In this round I calculated density and mean nearest-neighbour distance for 8 crystals that contain indium using VASP with revTPSS, and I list the values here. The mean atomic mass column is taken from the formulas and not from any of the runs.

\begin{tabular}{lrrr}
\hline
crystal & density (g/cm³) & mean atomic mass (u) & mean nearest-neighbour distance (Å) \\
\hline
In2SbP (P-4m2) & 5.24 & 95.59 & 2.66 \\
InAs (zinc blende) & 5.50 & 94.87 & 2.65 \\
MgGaInSe4 (R3m) & 4.83 & 74.96 & 2.54 \\
Sc3InB (Pm-3m) & 4.27 & 52.10 & 2.52 \\
Ga3InAs4 (P-43m) & 5.34 & 77.96 & 2.49 \\
AlInP2 (R3m) & 3.67 & 50.94 & 2.41 \\
Y3AlInN5 (R3m) & 6.11 & 47.86 & 2.33 \\
InAlN2 (R3m) & 5.39 & 42.45 & 1.98 \\
\hline
\end{tabular}

The mean nearest-neighbour distance ranges from 1.98 Å for InAlN2 to 2.66 Å for In2SbP. On the whole, a higher mean atomic mass is mostly found in the crystals whose mean nearest-neighbour distance is larger. The trend fails for MgGaInSe4 and Ga3InAs4. MgGaInSe4 leads in mean nearest-neighbour distance, 2.54 Å to 2.49 Å, and yet its mean atomic mass of 74.96 u is lower than the 77.96 u of Ga3InAs4. MgGaInSe4 and Sc3InB have nearly the same mean nearest-neighbour distance (2.54 Å and 2.52 Å), yet their mean atomic mass differs clearly, at 74.96 u against 52.10 u.